Using SevenNet with SevenNet-0, the surface energy and mean nearest-neighbour distance were computed for 8 films with (110) faces. The table below summarises the results.

```
crystal	crystal structure	film	surface energy (J/m²)	mean nearest-neighbour distance (Å)
Nb2Cr2CN(110)	P4mm	8.6 Å	2.0	2.027
NbC(110)	zinc blende	13.7 Å	1.8	2.076
ZrHf2CN2(110)	I4mm	9.1 Å	1.3	2.217
ZrHfCN(110)	P4/mmm	9.2 Å	1.4	2.234
NiCu(110)	P4/mmm	3.5 Å	1.8	2.439
TiVSi4(110)	F222	4.1 Å	1.6	2.516
LiRh2As(110)	Heusler	4.1 Å	1.2	2.584
MnAu4(110)	I4/m	9.1 Å	0.8	2.726
```

Crystals with a higher surface energy tended to have a smaller mean nearest-neighbour distance. Compared with ZrHf2CN2(110), NiCu(110) had a higher surface energy, 1.8 J/m² against 1.3 J/m², and yet a larger mean nearest-neighbour distance, 2.439 Å against 2.217 Å, contrary to the tendency. No crystal in the table exceeded MnAu4(110) in mean nearest-neighbour distance (2.726 Å), and none fell below Nb2Cr2CN(110) (2.027 Å).